The lattice parameter a and formation energy of 12 crystals of space group Cmmm that contain oxygen were calculated with PW91 in SIESTA 5.4.2, and the results are collected in the following table.

\begin{tabular}{lrr}
\hline
crystal & a (Å) & formation energy (eV/atom) \\
\hline
IrWO4 & 6.5798 & -1.46 \\
RuWO4 & 6.8096 & -1.62 \\
Cr2MoO9 & 7.0137 & -1.66 \\
W2SnO8 & 6.3748 & -1.82 \\
Re2MoO9 & 7.3579 & -1.85 \\
NbW2O8 & 6.4920 & -2.30 \\
TaW2O8 & 6.4989 & -2.37 \\
ZrGeO4 & 6.6151 & -2.44 \\
HfSnO4 & 6.8706 & -2.53 \\
Sr3ZrSn2O9 & 5.8564 & -2.60 \\
Sr3ZrHf2O9 & 5.8798 & -3.46 \\
ZrHfO4 & 6.8893 & -3.55 \\
\hline
\end{tabular}

The formation energy ranges from −3.55 eV/atom for ZrHfO4 up to −1.46 eV/atom for IrWO4. The lattice parameter a does not follow the formation energy in any obvious way here. Taking the 3 crystals that contain hafnium as one group, we find a mean formation energy of −3.18 eV/atom, and for all other crystals −2.01 eV/atom.